Crystals that contain vanadium, with computed formation energy, maximum atomic spin moment and volume per atom

The table below lists the formation energy, maximum atomic spin moment and volume per atom of 8 crystals that contain vanadium, as calculated with PBE+U in VASP 6.6.1. It should be kept in mind that the mean atomic mass depends only on the formula and is not a computed result.

```
crystal    structure  formation energy (eV/atom)  max. spin moment of an atom (μB)  volume per atom (Å³)  mean atomic mass (u)
Rb4VSbO5          Cm                      -1.861                              0.00                  25.5                  54.1
V5Hg3O14        P31m                      -1.813                              0.07                  15.6                  49.1
RbV4O10         C2/m                      -2.364                              0.51                  14.5                  29.9
SrVMn2O7        Pmmn                      -2.149                              2.88                  14.5                  32.8
Ca2VCoO6          Cm                      -2.479                              0.00                  12.2                  28.6
CaLaV2O6        P2_1                      -3.104                              1.62                  11.9                  37.7
VCr2O3F3      Pmn2_1                      -2.666                              2.98                  11.3                  28.9
Li2V2MnO7       Cmcm                      -2.269                              4.61                  10.2                  23.6
```

As a rule, though not without exceptions, the maximum atomic spin moment is smaller for those crystals whose volume per atom is larger. The trend does not hold for V5Hg3O14 and Ca2VCoO6: although V5Hg3O14 has the larger volume per atom of the two (15.6 Å³ against 12.2 Å³), its maximum atomic spin moment of 0.07 μB is larger than the 0.00 μB of Ca2VCoO6.